## Mean nearest-neighbour distance, bulk modulus and formation energy calculated for crystals that contain yttrium

We calculated the mean nearest-neighbour distance, bulk modulus and formation energy of 13 crystals that contain yttrium with PET-OMat-S in UPET. The table gives the values. The mean atomic mass was derived from the formula of each crystal rather than calculated.

```
crystal      structure  mean nearest-neighbour distance (Å)  mean atomic mass (u)  bulk modulus (GPa)  formation energy (eV/atom)
ErYCdHg          F-43m                                3.221                142.29                59.4                      −0.413
YSn2Pb          P4/mmm                                3.375                133.38                52.4                      −0.389
Y2CoAgBi2          R3m                                2.780                127.10                70.7                      −0.463
LaYRe4Si2C2       Amm2                                2.229                105.28               198.0                      −0.460
Y2AlAg5           R-3m                                2.930                 93.02                75.9                      −0.282
Na3CaYSe4        P-43m                                2.827                 57.09                33.7                      −1.288
Y2InN3          I4/mmm                                2.372                 55.78               147.1                      −1.097
Y5P2N3            R-3m                                2.557                 54.85               117.8                      −1.597
YGaN2            P-6m2                                2.187                 46.66               127.3                      −0.770
YSc3InN5           R3m                                2.299                 40.86               178.1                      −1.448
Y3Sc4AlN8         Pmmm                                2.249                 36.60               174.9                      −1.691
YSc2AlN4          Fmmm                                2.225                 32.73               185.9                      −1.564
LaYB8C4         I4/mmm                                1.770                 25.88               218.3                       0.029
```

Of the crystals in the table, LaYB8C4 had the highest bulk modulus, at 218.3 GPa, and Na3CaYSe4 the lowest bulk modulus, at 33.7 GPa. A larger mean nearest-neighbour distance tended to go with a lower bulk modulus in this set. YSc3InN5 did not follow this tendency. Its mean nearest-neighbour distance was larger than that of YGaN2 (2.299 Å against 2.187 Å), yet its bulk modulus was higher, at 178.1 GPa against 127.3 GPa. Averaged over the 3 crystals that contain scandium, the bulk modulus was 179.6 GPa. For the other crystals, the mean was 110.1 GPa.